# Crystals of space group Cm: calculated band gap and density

The band gap and density of 8 crystals of space group Cm are tabulated below. I obtained them from calculations with r2SCAN, carried out in VASP.

| crystal | band gap (eV) | density (g/cm³) |
|---|---|---|
| WSiC2 | 0.0 | 8.4 |
| Ga4Te2Se3S | 2.1 | 4.7 |
| Si2GeC | 0.0 | 3.9 |
| TaNb4N5 | 0.0 | 9.5 |
| In3SbAsN | 0.0 | 6.1 |
| Mg5PbSe3S3 | 2.6 | 3.5 |
| AlIn4As4N | 0.0 | 5.6 |
| AlIn5Sb6 | 0.3 | 5.4 |

The density ranges from 3.5 g/cm³ for Mg5PbSe3S3 to 9.5 g/cm³ for TaNb4N5. Sorting the table by band gap puts most crystals in roughly the reverse order by density, so a larger band gap usually means a lower density. I find that AlIn5Sb6 and Si2GeC break the tendency. AlIn5Sb6 has the larger band gap (0.3 eV to 0.0 eV), while its density, 5.4 g/cm³, is higher than that of Si2GeC, 3.9 g/cm³. I split the table into the 3 crystals that contain nitrogen and the remainder. The mean density is 7.1 g/cm³ in the first group and 5.2 g/cm³ in the second.